### Films with (100) faces compared by minimum direct gap and surface energy

The table below lists the minimum direct gap and surface energy of 9 films with (100) faces. I calculated all values with PBE in Quantum ESPRESSO.

| crystal | crystal structure | film | minimum direct gap (eV) | surface energy (J/m²) |
|---|---|---|---|---|
| TlBiSeS(100) | C2/m | 22.6 Å | 0.66 | 0.1 |
| Rb2S3(100) | Cmc2_1 | 7.6 Å | 1.64 | 0.2 |
| MgCd4TeS4(100) | I-4m2 | 8.6 Å | 1.13 | 0.3 |
| GaIn2As2N(100) | Imm2 | 5.9 Å | 0.79 | 0.4 |
| Al2SeS(100) | Pmn2_1 | 9.4 Å | 1.30 | 0.6 |
| TiO2(100) | rutile | 13.9 Å | 2.22 | 0.6 |
| HfTiO4(100) | P-42_1m | 4.8 Å | 3.65 | 0.8 |
| SnO2(100) | rutile | 9.7 Å | 1.42 | 1.1 |
| LiSiNO(100) | Pca2_1 | 5.2 Å | 3.46 | 1.3 |

Crystals with a larger minimum direct gap mostly turn out to have a higher surface energy as well. The rule does not hold for Rb2S3(100) compared with GaIn2As2N(100). Its minimum direct gap is larger (1.64 eV versus 0.79 eV), but its surface energy is lower (0.2 J/m² versus 0.4 J/m²).